Bulk modulus and Poisson's ratio for crystals of three elements

The table lists 12 crystals of three elements with their bulk modulus and Poisson's ratio, calculated with LDA in SIESTA. The mean atomic mass requires no calculation beyond the formula.

| crystal | bulk modulus (GPa) | mean atomic mass (u) | Poisson's ratio |
|---|---|---|---|
| Pb8Se7S (Pmmm) | 61.43 | 140.2 | 0.2701 |
| Sn3SeS2 (P-3m1) | 63.07 | 83.2 | 0.2643 |
| W2Te3Se (C2/m) | 54.91 | 138.2 | 0.1873 |
| Hg2SeS (P-4m2) | 63.28 | 128.1 | 0.4149 |
| Ta2VN3 (R32) | 382.15 | 75.8 | 0.2212 |
| B2PN (Cm) | 195.88 | 16.7 | 0.2718 |
| Ga3AsN2 (I-4m2) | 131.90 | 52.0 | 0.2984 |
| Hg2TeS (P3m1) | 57.31 | 140.2 | 0.4121 |
| Mn2FeSb (F-43m) | 225.92 | 71.9 | 0.3292 |
| Pb2TeSe (R-3m) | 53.65 | 155.2 | 0.2626 |
| Sc2GaN3 (P-3m1) | 229.18 | 33.6 | 0.2658 |
| SnPbO2 (P4mm) | 43.39 | 89.5 | 0.2773 |

- Bulk modulus: maximum for Ta2VN3 (382.15 GPa), minimum for SnPbO2 (43.39 GPa).
- As a rule, the bulk modulus falls as the mean atomic mass rises in this table.
- An exception is Pb8Se7S: its mean atomic mass is higher than that of SnPbO2 (140.2 u against 89.5 u), yet its bulk modulus is higher (61.43 GPa against 43.39 GPa).
- The 4 crystals that contain nitrogen have a mean bulk modulus of 234.78 GPa, the others one of 77.87 GPa.